Poisson's ratio and heat capacity at 300 K across a set of crystals of space group R3m

The table below lists the Poisson's ratio and heat capacity at 300 K of 8 crystals of space group R3m, all calculated with PBEsol in VASP 6.6.1.

| crystal | Poisson's ratio | isobaric heat capacity at 300 K (J/(K·mol of atoms)) |
|---|---|---|
| GePbTeSe | 0.24 | 24.95 |
| HgZnTe2 | 0.33 | 24.44 |
| MgZnSe2 | 0.34 | 23.38 |
| ZrTiC | 0.25 | 20.23 |
| KNbO3 | 0.34 | 20.11 |
| InBSbN | 0.29 | 19.72 |
| InBAsN | 0.27 | 18.69 |
| InBPN | 0.26 | 17.65 |

The heat capacity at 300 K is highest for GePbTeSe, at 24.95 J/(K·mol of atoms), and lowest for InBPN, at 17.65 J/(K·mol of atoms). The Poisson's ratio does not follow the heat capacity at 300 K in any recognisable way in this set. The series InBPN 17.65 J/(K·mol of atoms), InBAsN 18.69 J/(K·mol of atoms), InBSbN 19.72 J/(K·mol of atoms) changes only one element, taken from successive rows of the same group, and the heat capacity at 300 K grows every time.